**Point defects in crystals that contain nitrogen: outward shift of the neighbours and maximum shift of a host atom**

For 9 point defects in crystals that contain nitrogen, the outward shift of the neighbours and maximum shift of a host atom given below were obtained from PET-MAD-S 1.6+D3(BJ) calculations carried out in UPET.

```
crystal	crystal structure	defect	mean outward shift of neighbours (Å)	max. shift of a host atom (Å)
YSc4N5	Immm	N vacancy (site 1 of 3), cell of 29 atoms	0.10	0.11
TaNb5N6	Pmm2	N vacancy (site 2 of 4), cell of 23 atoms	0.00	0.02
SiGeSnN4	Pm	Sn-on-Ge antisite (site 1 of 2), cell of 28 atoms	0.14	0.21
Si3Ge3N8	P-6	N vacancy (next to 2 Ge and 1 Si), cell of 27 atoms	-0.05	0.13
YSc2GaN4	R3m	Y vacancy, cell of 31 atoms	0.10	0.14
Ga3AlN4	C2/m	Ga-on-Al antisite, cell of 32 atoms	0.04	0.05
Sc3Al4GaN8	R-3m	N vacancy (next to 3 Al and 3 Sc), cell of 31 atoms	0.01	0.02
Si2GeN4	P2_1/m	Si-on-Ge antisite, cell of 28 atoms	-0.08	0.08
Hf3N4	I-43d	Hf vacancy, cell of 27 atoms	0.28	0.54
```

Maximum shift of a host atom and outward shift of the neighbours are positively correlated in this set: crystals whose maximum shift of a host atom is larger mostly have a larger outward shift of the neighbours. One exception concerns the N vacancy in Si3Ge3N8 and the Ga-on-Al antisite in Ga3AlN4. The maximum shift of a host atom is larger for the N vacancy in Si3Ge3N8 (0.13 Å) than for the Ga-on-Al antisite in Ga3AlN4 (0.05 Å), whereas the outward shift of the neighbours is smaller for the N vacancy in Si3Ge3N8 (-0.05 Å) than for the Ga-on-Al antisite in Ga3AlN4 (0.04 Å). The comparison of the Si-on-Ge antisite in Si2GeN4 with the N vacancy in Sc3Al4GaN8 also departs from the trend. Although the maximum shift of a host atom of the Si-on-Ge antisite in Si2GeN4 is larger (0.08 Å compared with 0.02 Å), its outward shift of the neighbours of -0.08 Å is smaller than the 0.01 Å found for the N vacancy in Sc3Al4GaN8. The Hf vacancy in Hf3N4 and the Si-on-Ge antisite in Si2GeN4 mark the two ends of the outward shift of the neighbours range, at 0.28 Å and -0.08 Å respectively.